Maximum zone-centre phonon frequency without LO shift and lattice parameter c of crystals of the WC type

The table below gives the maximum zone-centre phonon frequency without LO shift and lattice parameter c of 13 crystals of the WC type. All values were obtained from PBE calculations carried out in SIESTA.

| crystal | max. phonon at Γ, no LO shift (cm⁻¹) | c (Å) |
|---|---|---|
| NbC | 484.7 | 2.88 |
| NbP | 358.8 | 3.35 |
| ZrHf | 128.9 | 5.13 |
| WC | 611.3 | 2.85 |
| TaP | 359.7 | 3.34 |
| NbN | 534.8 | 2.89 |
| NbCu | 227.2 | 4.69 |
| CuIr | 251.2 | 4.36 |
| TiCu | 238.7 | 4.58 |
| CuRh | 243.9 | 4.34 |
| VN | 584.3 | 2.66 |
| TaCu | 214.2 | 4.62 |
| TaN | 533.3 | 2.90 |

WC shows the highest maximum zone-centre phonon frequency without LO shift (611.3 cm⁻¹) and ZrHf the lowest (128.9 cm⁻¹). Broadly speaking, the lattice parameter c and the maximum zone-centre phonon frequency without LO shift move in opposite directions: where the former is larger, the latter is usually lower. WC and VN depart from this pattern: with 2.85 Å against 2.66 Å, WC has the larger lattice parameter c, yet its maximum zone-centre phonon frequency without LO shift of 611.3 cm⁻¹ is higher than the 584.3 cm⁻¹ found for VN. Of the crystals in the table, 3 contain nitrogen. Their mean maximum zone-centre phonon frequency without LO shift is 550.8 cm⁻¹, whereas the remaining crystals average 311.9 cm⁻¹. The series VN 584.3 cm⁻¹, NbN 534.8 cm⁻¹, TaN 533.3 cm⁻¹ differs only in one element, taken successively down a group, and the maximum zone-centre phonon frequency without LO shift falls monotonically along it.